We ran r2SCAN in GPAW 26.7.0 on 7 crystals that contain titanium. What came out is the volume per atom, formation energy, density and minimum direct gap you see in the table.

```
crystal	volume per atom (Å³)	formation energy (eV/atom)	density (g/cm³)	minimum direct gap (eV)
Ti4PdPt3Sn4 (P-43m)	19.72	-0.856	9.53	0.82
ZrHfTiO6 (P3m1)	10.33	-3.469	7.39	2.41
Ba2ZrTiO6 (Fm-3m)	13.79	-3.485	6.14	2.79
HfTi2SiC4 (P3m1)	13.06	-0.318	5.57	1.15
TiSi2GeO8 (Immm)	8.88	-2.610	4.75	2.14
TiSi5C6 (P3m1)	10.83	-0.275	3.33	1.74
Ti2GeO6 (C2)	16.25	-2.684	3.00	4.35
```

For the formation energy, the two ends are TiSi5C6 at -0.275 eV/atom and Ba2ZrTiO6 at -3.485 eV/atom. The minimum direct gap and the formation energy mostly pull in opposite directions. The crystals with the larger minimum direct gap tend to have the lower formation energy. The trend isn't perfect. Compare TiSi5C6 with Ti4PdPt3Sn4. Minimum direct gap: 1.74 eV and 0.82 eV. Formation energy: -0.275 eV/atom and -0.856 eV/atom. So TiSi5C6 has the larger minimum direct gap, but its formation energy is higher. Mean formation energy: -3.062 eV/atom for the 4 crystals that contain oxygen, -0.483 eV/atom for the others.